Table of calculated elastic constant C33, elastic constant C11 and maximum zone-centre phonon frequency without LO shift: crystals that contain cadmium

The following table gives the elastic constant C33, elastic constant C11 and maximum zone-centre phonon frequency without LO shift of 15 crystals that contain cadmium, as calculated in VASP 6.6.1 with PBE. No calculation was needed for the mean atomic mass, since it follows from the formula.

| crystal | structure | mean atomic mass (u) | C33 (GPa) | C11 (GPa) | max. phonon at Γ, no LO shift (cm⁻¹) |
|---|---|---|---|---|---|
| Mg3Zn2CdO6 | P3m1 | 34.3 | 167.54 | 168 | 617 |
| Mg2Zn3CdO6 | P3m1 | 37.8 | 280.88 | 251 | 588 |
| ScInCdO4 | R3m | 48.0 | 216.37 | 194 | 553 |
| Be2Cd2Te3Se | R3m | 88.1 | 99.55 | 73 | 504 |
| Zn6BeCdS8 | P-42m | 48.1 | 98.49 | 96 | 498 |
| Zn2Cd4TeS5 | P3m1 | 72.4 | 93.83 | 84 | 312 |
| Mg2Cd2Te3Se | R3m | 91.9 | 61.51 | 58 | 289 |
| CdS | wurtzite | 72.2 | 86.89 | 79 | 281 |
| MgZnCd2Se4 | I-4 | 78.8 | 61.90 | 62 | 276 |
| Cd3HgSeS3 | P3m1 | 89.1 | 83.12 | 73 | 275 |
| Zn2Cd2Te3Se | R3m | 102.2 | 75.81 | 68 | 204 |
| Cd2PbSe3 | P-3m1 | 111.5 | 85.09 | 87 | 152 |
| CdSnSeS | P4/mmm | 85.5 | 122.14 | 86 | 146 |
| CdPbSe2 | R-3m | 119.4 | 78.55 | 81 | 145 |
| CdHg4Te5 | I-4m2 | 155.3 | 43.39 | 56 | 137 |

The elastic constant C33 and the elastic constant C11 mostly move in the same direction. A crystal with a higher elastic constant C33 usually also has a higher elastic constant C11. Compare Be2Cd2Te3Se and Cd2PbSe3: the elastic constant C33 is higher for Be2Cd2Te3Se (99.55 GPa as opposed to 85.09 GPa), yet the elastic constant C11 of Be2Cd2Te3Se is lower, at 73 GPa against 87 GPa. Splitting the table by whether the crystals contain oxygen gives 3 crystals with a mean elastic constant C33 of 221.60 GPa, and a mean of 82.52 GPa for the rest.